For 6 sheets that contain lanthanum, the minimum direct gap and energy above the bulk were calculated with PBE+D3(BJ) in VASP 6.6.1, and the table gathers the results.

| crystal | form | minimum direct gap (eV) | energy above the bulk (J/m²) |
|---|---|---|---|
| LaBiS2O | 2 layers | 0.658 | 0.7 |
| LaScTe3 | single layer | 1.198 | 0.3 |
| LaBiI2O2 | single layer | 2.140 | 0.3 |
| LaNbN2Cl2 | single layer | 1.854 | 0.3 |
| LaIO | 2 layers | 3.284 | 0.3 |
| LaYGeI2 | single layer | 0.437 | 0.2 |

In this table, minimum direct gap and energy above the bulk show no clear relation. LaYGeI2 has the smallest minimum direct gap in the set, 0.437 eV, while that of LaIO is the largest, at 3.284 eV.